This table gives the effective hole mass, band gap and effective electron mass of 12 crystals that contain selenium. The values come from PBEsol+D3(BJ) calculations run in GPAW. These calculations start from structures relaxed with r2SCAN. The mean atomic mass was taken from the formula, not from the calculations.

```
crystal            hole mass (mₑ)  band gap (eV)  mean atomic mass (u)  electron mass (mₑ)
Cd5PbSe3S3 (P3m1)           0.388            0.8                    92                 0.2
ZnCd3Se4 (Pm)               0.178            0.5                    90                 0.1
BeCd4Se5 (I-4)              0.210            0.9                    85                 0.1
ZnCdSe2 (P3m1)              0.204            0.6                    84                 0.1
In2CdSe2S2 (C2)             0.328            1.1                    81                 0.1
BeCd5Se3S3 (P3m1)           0.298            0.6                    75                 0.1
MgCdSe2 (P3m1)              0.417            1.2                    74                 0.1
ZnCd5SeS5 (P31m)            0.305            1.0                    72                 0.1
ZnCdSeS (P3m1)              0.289            0.7                    72                 0.1
Zn4BeSe5 (I-4)              0.264            1.7                    67                 0.1
Be3HgSe2S2 (Pmm2)           0.628            1.4                    56                 0.2
Mg4BeSe5 (I-4)              0.436            2.5                    50                 0.2
```

The mean atomic mass mostly falls as the band gap rises. Crystals with a larger band gap usually show a lower mean atomic mass. In2CdSe2S2 and ZnCdSeS go against this tendency. In2CdSe2S2 has the larger band gap of the two (1.1 eV against 0.7 eV). Yet its mean atomic mass is higher (81 u against 72 u). Among these crystals, the band gap is largest for Mg4BeSe5 (2.5 eV). It is smallest for ZnCd3Se4 (0.5 eV). The mean band gap is 0.8 eV for the 9 crystals that contain cadmium. It is 1.9 eV for the remaining crystals.